For 10 sheets that contain sulfur, the energy above the bulk and minimum direct gap were calculated in Quantum ESPRESSO with rev-vdW-DF2, and the table collects the results.

```
crystal             form  energy above the bulk (J/m²)  minimum direct gap (eV)
PdPt3S8         2 layers                          0.32                     0.99
CdSnSeS         2 layers                          0.33                     0.73
Bi2S3           3 layers                          0.30                     0.67
Zr2Se3S         3 layers                          0.34                     0.41
Ga2In2SeS3      2 layers                          0.26                     1.35
Hf2TiS6         2 layers                          0.34                     1.08
CoSbS3          2 layers                          0.36                     0.21
PdPtS4      single layer                          0.42                     1.23
PdS2            2 layers                          0.43                     1.25
Ge4Se3S     single layer                          0.49                     1.28
```

No clear relation between energy above the bulk and minimum direct gap showed up in this table.